The table below lists the bulk modulus and shear modulus of 10 crystals that contain arsenic, all calculated with MACE-MPA-0 in MACE.

```
crystal             bulk modulus (GPa)  shear modulus (GPa)
RbLuAsI (R3m)                       16                    7
KCa4AsO3 (P-6m2)                    39                   16
BaInAuAs2 (P3m1)                    42                   18
LiAsO2 (R-3m)                       70                   20
In5As4P (Imm2)                      56                   22
In8AsP7 (R3)                        55                   26
MgCdSi2As2P2 (P-4)                  73                   27
In4AsP3 (R-3m)                      75                   33
Al5AsP2N2 (Cm)                     106                   46
Ta2AsP (Imm2)                      202                  122
```

Of all entries, Ta2AsP shows the highest shear modulus and RbLuAsI the lowest. Crystals with a higher bulk modulus tend to have a higher shear modulus as well. An example of an exception is provided by LiAsO2 and In8AsP7. The bulk modulus is higher for LiAsO2 (70 GPa) than for In8AsP7 (55 GPa), but the shear modulus is lower for LiAsO2, at 20 GPa against 26 GPa. The mean shear modulus is 46 GPa among the 6 crystals that contain phosphorus and 15 GPa among the remaining ones.